### Crystals of space group P-6m2 that contain iron compared by net spin moment per atom and formation energy

The table lists net spin moment per atom and formation energy for 15 crystals of space group P-6m2 that contain iron, all calculated at the PBE level with VASP.

| crystal | net moment per atom (μB) | formation energy (eV/atom) |
|---|---|---|
| Sc2GaFe12Ge11 | 0.000 | −0.297 |
| Fe6AgP4 | 0.000 | −0.386 |
| NdFeCuSi3 | 0.522 | −0.389 |
| NdFeAuSi3 | 0.556 | −0.278 |
| NdFeAgSi3 | 0.569 | −0.222 |
| FePd9 | 0.569 | 0.002 |
| Fe2GeP | 0.622 | −0.263 |
| TaFeN2 | 0.753 | −0.449 |
| FeNi9 | 0.814 | 0.017 |
| Fe2PI | 0.909 | 0.081 |
| Cr3Fe3Bi2 | 0.914 | 0.462 |
| V3AlFe12 | 1.083 | −0.045 |
| Y4Fe16B3C | 1.251 | −0.202 |
| Fe7Sn4 | 1.395 | 0.145 |
| NbMnFe4 | 1.657 | −0.053 |

At 0.462 eV/atom, the formation energy of Cr3Fe3Bi2 is the highest in the set, while TaFeN2 sits at the bottom with −0.449 eV/atom. The formation energy mostly follows the net spin moment per atom: the larger the one, the higher the other, with some exceptions. Compare TaFeN2 with NdFeAuSi3. The net spin moment per atom of TaFeN2 is 0.753 μB, that of NdFeAuSi3 0.556 μB, and yet the formation energy of TaFeN2 (−0.449 eV/atom) is lower than that of NdFeAuSi3 (−0.278 eV/atom). With net spin moments per atom of 0.909 μB and 0.914 μB, Fe2PI and Cr3Fe3Bi2 are close, but their formation energies of 0.081 eV/atom and 0.462 eV/atom are not. The 3 crystals that contain silicon have a mean formation energy of −0.296 eV/atom. The others average −0.082 eV/atom. Series with one element replaced by the next heavier one in its group: NdFeCuSi3 −0.389 eV/atom, NdFeAgSi3 −0.222 eV/atom, NdFeAuSi3 −0.278 eV/atom. The formation energy rises at some steps and falls at others.